Calculated mean nearest-neighbour distance and density of states near the Fermi level of crystals that contain germanium

For this report I calculated the mean nearest-neighbour distance and density of states near the Fermi level of 7 crystals that contain germanium with SOGGA, using VASP, and the results are collected in the table.

| crystal | mean nearest-neighbour distance (Å) | DOS within 0.2 eV of the Fermi level (states/eV per atom) |
|---|---|---|
| TiNiGe (P-62m) | 2.443 | 0.66 |
| TiRuGe (P-62m) | 2.510 | 0.64 |
| ZrGe2 (Cmcm) | 2.666 | 0.26 |
| CoCu2GeSe4 (I-42m) | 2.334 | 0.56 |
| SiGeC (Ima2) | 1.855 | 0.39 |
| Mn3Ge (P6_3/mmc) | 2.475 | 1.25 |
| TiPdGe (P-62m) | 2.543 | 0.54 |

- I found the highest density of states near the Fermi level for Mn3Ge, at 1.25 states/eV per atom, while the lowest belongs to ZrGe2, at 0.26 states/eV per atom.
- The mean nearest-neighbour distance and the density of states near the Fermi level do not seem to be related in any clear way here.
- Although the mean nearest-neighbour distance of TiNiGe (2.443 Å) hardly differs from that of Mn3Ge (2.475 Å), the density of states near the Fermi level is 0.66 states/eV per atom in one case and 1.25 states/eV per atom in the other.